Shear modulus and transverse speed of sound of crystals that contain aluminium, a worked exercise

Here 17 crystals that contain aluminium are set out with their shear modulus and transverse speed of sound. None of these figures is measured: each was computed with PET-OMat-S in UPET.

| crystal | structure | shear modulus (GPa) | transverse speed of sound (km/s) |
|---|---|---|---|
| YSc2Al2N5 | R3m | 118.4 | 5.068 |
| Al2Ga3InN6 | P31m | 103.3 | 4.396 |
| Al8Fe4CoNi3 | Pm-3m | 107.8 | 4.253 |
| Al5InP6 | Cm | 43.6 | 3.961 |
| TaNbAl2O8 | Imm2 | 87.0 | 3.834 |
| Cr4AlGa | P4/nmm | 90.8 | 3.693 |
| TiNb3Al2Ru6 | P-3m1 | 101.6 | 3.347 |
| TaAl6Cu2Mo2 | Cm | 59.3 | 2.982 |
| AlCo2Cu | P3m1 | 63.9 | 2.975 |
| Al4Ga2SbAs5 | P3m1 | 35.4 | 2.913 |
| Al3CuPtRh3 | P4mm | 79.4 | 2.834 |
| Al3Cu3Ru4 | Cm | 58.7 | 2.638 |
| CaAlIn | P-4m2 | 26.4 | 2.543 |
| AlGa2Sb3 | I-4m2 | 29.8 | 2.470 |
| Al9Ni2Pt | P4/mmm | 32.6 | 2.469 |
| AlGa3In4As8 | I-4m2 | 29.6 | 2.423 |
| Al3Bi2As | P3m1 | 26.1 | 2.220 |

The shear modulus is highest for YSc2Al2N5 (118.4 GPa) and lowest for Al3Bi2As (26.1 GPa). The transverse speed of sound and the shear modulus broadly rise together: the crystals with a higher transverse speed of sound are, for the most part, those with a higher shear modulus. Compare Al5InP6 with Al3CuPtRh3. The transverse speed of sound of Al5InP6 is higher (3.961 km/s against 2.834 km/s), while its shear modulus is lower (43.6 GPa against 79.4 GPa).